The table lists the density and band gap of 10 crystals that contain phosphorus. All values were calculated with LDA in the unnamed plane-wave code.

| crystal | density (g/cm³) | band gap (eV) |
|---|---|---|
| InP (zinc blende) | 4.89 | 0.58 |
| GaInP2 (Cm) | 4.65 | 1.02 |
| P3N5 (C2/c) | 2.78 | 3.48 |
| InP3 (R-3m) | 4.51 | 0.00 |
| LaRuPO (P4/nmm) | 7.21 | 0.00 |
| Ir2P (antifluorite) | 16.53 | 0.00 |
| AlP (zinc blende) | 2.40 | 1.42 |
| InP (rock salt) | 6.09 | 0.00 |
| MgPH6NO5 (Pmn2_1) | 2.31 | 5.24 |
| ZnSiP2 (chalcopyrite) | 3.53 | 1.11 |

A higher density usually goes with a smaller band gap in this table. Not all pairs follow the trend. InP (zinc blende) has a higher density than InP3 (4.89 g/cm³ vs. 4.51 g/cm³). Its band gap is larger, though: 0.58 eV vs. 0.00 eV. Of all entries, Ir2P shows the highest density, 16.53 g/cm³. At the other end is MgPH6NO5, with 2.31 g/cm³. Measured band gaps are usually larger than those calculated with LDA.